Crystals of the CsCl type, calculated longitudinal speed of sound, elastic constant C12, elastic constant C11 and Debye temperature

The table lists the longitudinal speed of sound, elastic constant C12, elastic constant C11 and Debye temperature of 17 crystals of the CsCl type, as calculated with LDA in Quantum ESPRESSO.

```
crystal  longitudinal speed of sound (km/s)  C12 (GPa)  C11 (GPa)  elastic Debye temperature (K)
CsCl                                    3.1       15.1       44.5                          187.2
LiPb                                    2.6       34.5       54.1                          155.8
KCl                                     4.5       12.8       64.0                          289.8
LaZn                                    3.7       49.4       78.8                          227.2
YHg                                     3.4       71.5      100.3                          188.0
YZn                                     4.4       58.8      103.5                          290.2
ScCd                                    4.6       76.3      106.2                          293.1
AlPd                                    5.7      165.6      221.0                          372.6
AlRh                                    6.6      173.9      332.8                          499.1
AlIr                                    5.3      219.4      343.5                          382.5
AlRu                                    6.9      169.8      357.1                          539.8
MnSi                                    8.1      192.9      399.3                          668.7
TiTc                                    6.4      150.6      405.1                          440.6
TiRe                                    5.3      186.2      411.4                          359.1
TiFe                                    7.1      120.5      439.2                          550.1
TiRu                                    6.7      137.0      472.0                          504.3
FeSi                                    8.0      168.2      485.2                          667.1
```

In general, the elastic constant C12 is higher where the Debye temperature is higher. TiFe and TiRe go against this. Although the Debye temperature of TiFe (550.1 K) is higher than that of TiRe (359.1 K), a lower elastic constant C12 is obtained for TiFe: 120.5 GPa against 186.2 GPa.